## Calculated lattice parameter a and minimum direct gap for crystals of space group P4/mmm that contain oxygen

For 7 crystals of space group P4/mmm that contain oxygen, I calculated the lattice parameter a and minimum direct gap with RPBE in VASP 6.6.1, and the results are in the table below. Keep in mind that the mean atomic mass comes from the formula, not from the calculations.

```
crystal    a (Å)  minimum direct gap (eV)  mean atomic mass (u)
HfTiSn2O6   4.09                     1.21                  56.0
ZrHfSn2O6   4.18                     1.85                  60.3
LaLu2YO6    4.24                     2.12                  67.4
ZrHfPb2O6   4.20                     2.38                  78.0
HfAl2PbO6   3.75                     2.99                  53.6
LaYAl2O6    3.79                     3.56                  37.8
BaSrHf2O6   4.20                     3.98                  67.8
```

Looking at minimum direct gap, BaSrHf2O6 comes out highest at 3.98 eV and HfTiSn2O6 lowest at 1.21 eV. The lattice parameter a and the minimum direct gap don't seem to be related in any clear way here.